**Computed mean nearest-neighbour distance, maximum zone-centre phonon frequency without LO shift and shear modulus of selected crystals of three elements**

Calculations were carried out with the unnamed code at the PBEsol level for 12 crystals of three elements. The mean nearest-neighbour distance, maximum zone-centre phonon frequency without LO shift and shear modulus obtained are listed below.

| crystal | mean nearest-neighbour distance (Å) | max. phonon at Γ, no LO shift (cm⁻¹) | shear modulus (GPa) |
|---|---|---|---|
| Hf3NbN4 (Pmmm) | 2.220 | 563.81 | 166.74 |
| HfTiAl4 (F-43m) | 2.736 | 530.10 | 97.90 |
| TiAl4Mo (C2/m) | 2.633 | 428.53 | 83.79 |
| TaAlN (P4/nmm) | 2.298 | 634.77 | 65.25 |
| Al2CuIr (Heusler) | 2.583 | 320.51 | 50.81 |
| Si2Ge3Sn (Imm2) | 2.430 | 396.96 | 47.17 |
| YScSb (P4/nmm) | 3.052 | 255.96 | 44.77 |
| MnGaNi2 (Heusler) | 2.473 | 260.45 | 44.63 |
| MgVO3 (Cmcm) | 1.822 | 980.06 | 34.61 |
| K2PdC2 (P-3m1) | 2.096 | 1830.13 | 16.70 |
| Ca5Br8Cl2 (P4/n) | 2.890 | 227.85 | 16.42 |
| Ag2GeTe3 (Cmc2_1) | 2.641 | 227.80 | 14.45 |

The mean nearest-neighbour distance ranges from 1.822 Å for MgVO3 to 3.052 Å for YScSb. Crystals with a higher maximum zone-centre phonon frequency without LO shift tend to have a smaller mean nearest-neighbour distance.

Not every pair fits. For HfTiAl4 the maximum zone-centre phonon frequency without LO shift is 530.10 cm⁻¹ and the mean nearest-neighbour distance is 2.736 Å. For MnGaNi2 they are 260.45 cm⁻¹ and 2.473 Å. The mean nearest-neighbour distance of HfTiAl4 is larger, although its maximum zone-centre phonon frequency without LO shift is higher. An exception is likewise recorded for YScSb relative to Ag2GeTe3. The higher maximum zone-centre phonon frequency without LO shift belongs to YScSb, at 255.96 cm⁻¹ against 227.80 cm⁻¹, yet a mean nearest-neighbour distance of 3.052 Å is obtained for YScSb, which is larger than the 2.641 Å of Ag2GeTe3.